### Calculated band gap and mean nearest-neighbour distance of sheets that contain germanium

What follows is a table of 16 sheets that contain germanium. The band gap and mean nearest-neighbour distance given for each were calculated in Quantum ESPRESSO with PBE.

| crystal | band gap (eV) | mean nearest-neighbour distance (Å) |
|---|---|---|
| GeSn3O4 | 2.5 | 2.13 |
| Ge3SnS4 | 1.6 | 2.44 |
| GeSn3S4 | 1.6 | 2.52 |
| GeSn2SeS5 | 1.1 | 2.50 |
| Ge4TeSe3 | 1.0 | 2.58 |
| GeBiSbS4 | 1.0 | 2.56 |
| GeSnBrN | 0.9 | 2.22 |
| Ge3SnBr2N2 | 0.9 | 2.20 |
| Ge2SnSeS5 | 0.8 | 2.47 |
| GeBiSbSe4 | 0.8 | 2.73 |
| Ge3SeS5 | 0.6 | 2.44 |
| GeSb2Te3Se | 0.2 | 2.95 |
| Sc2GeTe4 | 0.0 | 2.86 |
| VRhGe2Te6 | 0.0 | 2.62 |
| GeBi2S4 | 0.0 | 2.72 |
| Sc2GeTe3Se | 0.0 | 2.82 |

A larger band gap mostly goes together with a smaller mean nearest-neighbour distance in this table, although some crystals depart from this. Ge4TeSe3 is an exception: its band gap is larger than that of Ge3SeS5 (1.0 eV against 0.6 eV), yet its mean nearest-neighbour distance is larger, 2.58 Å against 2.44 Å. Of all the crystals in the table, GeSb2Te3Se has the largest mean nearest-neighbour distance, 2.95 Å, and GeSn3O4 the smallest, 2.13 Å.